Crystals of space group Cm, calculated mean nearest-neighbour distance and minimum optical phonon frequency

All values in this table were calculated with PBE, using the unnamed code. It covers the mean nearest-neighbour distance and minimum optical phonon frequency of 11 crystals of space group Cm.

```
crystal      mean nearest-neighbour distance (Å)  min. optical phonon at Γ (cm⁻¹)
YInB2N4                                    1.685                             69.0
Al4SbAs2P                                  2.458                             63.4
In2SiGeO7                                  1.774                             95.3
Sc2Nb2AgAu                                 2.965                             61.6
SiSn11                                     2.797                             31.0
SnPb4Te2Se3                                3.117                            -30.6
Ga3InN4                                    1.990                            105.0
SiGe                                       2.406                             60.9
AlGaO3                                     1.841                            123.2
GaIn5N6                                    2.092                             85.1
SiSn                                       2.545                             28.8
```

The upper end of the mean nearest-neighbour distance range was 3.117 Å, for SnPb4Te2Se3. The lower end was 1.685 Å, for YInB2N4. As a rule, where the mean nearest-neighbour distance was larger, the minimum optical phonon frequency was lower. Against the tendency, Ga3InN4 shows a larger mean nearest-neighbour distance than YInB2N4 (1.990 Å vs. 1.685 Å), while its minimum optical phonon frequency is higher (105.0 cm⁻¹ vs. 69.0 cm⁻¹). The tendency likewise did not hold for Sc2Nb2AgAu and SiSn. The mean nearest-neighbour distance of Sc2Nb2AgAu was larger at 2.965 Å, compared with 2.545 Å for SiSn, while its minimum optical phonon frequency was higher, at 61.6 cm⁻¹ compared with 28.8 cm⁻¹.

For the phonon data in the table, a negative sign marked an imaginary frequency. A structure with such a mode was not stable in this form.